The 11 crystals of four elements in the table below are compared by their elastic constant C13 and Poisson's ratio. Every entry is a calculated value, obtained with PET-OMat-S as implemented in UPET.

```
crystal,C13 (GPa),Poisson's ratio
MgCd5Te4Se2 (P3m1),24.8,0.3396
CdHgTeS (P3m1),27.3,0.3939
GaInAsP (P3m1),27.3,0.2687
NaSmNi4Si2 (P-6m2),29.1,0.3018
Li12MoTeN8 (P-4m2),31.6,0.1611
CoCuPdSn (P3m1),75.9,0.4409
ZrPtRuSi2 (I-4m2),112.0,0.3016
HfVRu2O8 (P-4m2),124.8,0.3849
Zn2Ru4GeSn (P4/mmm),135.3,0.3212
Ti3Pt3Si2Ge (P-62m),140.6,0.3378
DyLuIr6B4 (P6/mmm),207.3,0.2976
```

Among these crystals, CoCuPdSn has the highest Poisson's ratio, at 0.4409, and Li12MoTeN8 the lowest, at 0.1611. Within this set, elastic constant C13 and Poisson's ratio vary without an evident link.